The table below lists ionisation energy and layer spacing for 10 sheets that contain zirconium, all calculated with r2SCAN+D3(BJ) in VASP 6.6.1.

| crystal | form | ionisation energy (eV) | layer spacing (Å) |
|---|---|---|---|
| ZrHfSe4 | 2 layers | 5.92 | 6.21 |
| ZrHf2Te2S4 | 2 layers | 5.78 | 6.49 |
| ZrPtSn2Se8 | 2 layers | 6.09 | 6.22 |
| ZrS2 | 2 layers | 6.76 | 5.87 |
| ZrHf4S10 | 2 layers | 6.70 | 5.89 |
| ZrSnS4 | 3 layers | 6.90 | 5.92 |
| ZrHf2Se5S | 2 layers | 5.96 | 6.18 |
| ZrHf2Se2S4 | 2 layers | 6.29 | 6.01 |
| ZrSn3S8 | 2 layers | 6.96 | 5.96 |
| ZrSe3 | 2 layers | 5.60 | 9.41 |

ZrSe3 comes out on top for layer spacing with 9.41 Å, while ZrS2 sits at the bottom with 5.87 Å. In most cases a larger layer spacing goes along with a lower ionisation energy. Compare ZrSn3S8 with ZrS2: ZrSn3S8 has the larger layer spacing, 5.96 Å against 5.87 Å, and still its ionisation energy is higher, 6.96 eV against 6.76 eV. Crystals that contain sulfur (7 of them) average 6.05 Å in layer spacing, compared with 7.28 Å for the remainder.